Table of maximum atomic spin moment and degree of spin polarisation near the Fermi level for crystals that contain cobalt

I used VASP with PBE+rVV10L to calculate the maximum atomic spin moment and degree of spin polarisation near the Fermi level of 8 crystals that contain cobalt. The table collects the results. The crystal structures come from an earlier relaxation with PBEsol. The mean atomic mass in the table is not a calculated result. It follows from the formula.

| crystal | structure | max. spin moment of an atom (μB) | mean atomic mass (u) | degree of spin polarisation (%) |
|---|---|---|---|---|
| CoRh | R-3m | 1.8 | 81 | 23.3 |
| FeCo | Cmmm | 2.6 | 57 | 62.2 |
| MgCoPt2O4 | P2/m | 0.1 | 67 | 14.1 |
| MnCo6Pt | P4/mmm | 1.6 | 75 | 21.9 |
| In2Co3Pd3Bi2 | Pmm2 | 1.3 | 114 | 24.6 |
| CoPd | WC type | 1.9 | 83 | 74.2 |
| Ta2CoRu | P4/mmm | 1.2 | 130 | 10.4 |
| K3CoF6 | Fm-3m | 3.1 | 29 | 100.0 |

The maximum atomic spin moment tends to grow with the degree of spin polarisation near the Fermi level, with some exceptions. I note MgCoPt2O4 and Ta2CoRu as one departure from the rule. The degree of spin polarisation near the Fermi level of MgCoPt2O4 (14.1 %) is higher than that of Ta2CoRu (10.4 %), and still its maximum atomic spin moment, 0.1 μB, is smaller than 1.2 μB. The maximum atomic spin moment of K3CoF6, 3.1 μB, is the largest in the table, and that of MgCoPt2O4, 0.1 μB, is the smallest.